Density of states at the Fermi level and Fermi velocity of crystals of space group P4/mmm

Calculations with LDA in SIESTA 5.4.2 provide the density of states at the Fermi level and Fermi velocity of 7 crystals of space group P4/mmm, which are given in the table below.

```
crystal  DOS at the Fermi level (states/eV per atom)  mean Fermi velocity (×10⁵ m/s)
Ga2PtRu                                         0.26                             7.6
ZrTaC2                                          0.28                             7.6
Ga2IrRu                                         0.34                             6.4
Ga2NiRu                                         0.35                             5.5
ZrWC2                                           0.35                             7.5
Ga2CoRu                                         0.49                             4.1
Fe2CoPd                                         1.03                             3.4
```

The density of states at the Fermi level is highest for Fe2CoPd, at 1.03 states/eV per atom, and lowest for Ga2PtRu, at 0.26 states/eV per atom. On the whole, the crystals with the higher density of states at the Fermi level are those with the lower Fermi velocity. Not every pair follows this pattern. For ZrWC2 the density of states at the Fermi level is 0.35 states/eV per atom and for Ga2IrRu it is 0.34 states/eV per atom, so ZrWC2 has the higher density of states at the Fermi level, yet the Fermi velocity of ZrWC2, 7.5 ×10⁵ m/s, is higher than the 6.4 ×10⁵ m/s of Ga2IrRu.